Calculated values: mean nearest-neighbour distance and density of crystals that contain molybdenum

This table covers 11 crystals that contain molybdenum. Their mean nearest-neighbour distance and density were obtained from calculations with PW91 in SIESTA.

| crystal | mean nearest-neighbour distance (Å) | density (g/cm³) |
|---|---|---|
| CaMoO3 (cubic perovskite) | 2.1437 | 4.9 |
| W3Mo (Immm) | 2.7538 | 16.7 |
| PtMoSi (half-Heusler) | 2.5710 | 10.1 |
| Al2Mo (P4/mmm) | 2.6792 | 4.3 |
| Cr2MoO9 (Cmmm) | 1.8194 | 3.5 |
| ZrMoN2 (P-6) | 2.1095 | 7.5 |
| W3Mo (Fm-3m) | 2.7553 | 16.7 |
| WMoO6 (Fm-3m) | 1.9138 | 5.5 |
| Hf2MoCN2 (Imm2) | 2.2122 | 11.8 |
| TiTaMo10 (I4/mmm) | 2.7380 | 10.2 |
| MoPbO3 (cubic perovskite) | 2.1817 | 8.9 |

Of the entries, 4 contain oxygen. Their density averages 5.7 g/cm³, against 11.0 g/cm³ for the others. A higher density tends to go with a larger mean nearest-neighbour distance, although not in every case. One departure from the trend concerns ZrMoN2 and Al2Mo. The density is 7.5 g/cm³ for ZrMoN2 and 4.3 g/cm³ for Al2Mo, while the mean nearest-neighbour distance is 2.1095 Å and 2.6792 Å respectively, so the mean nearest-neighbour distance of ZrMoN2 is smaller.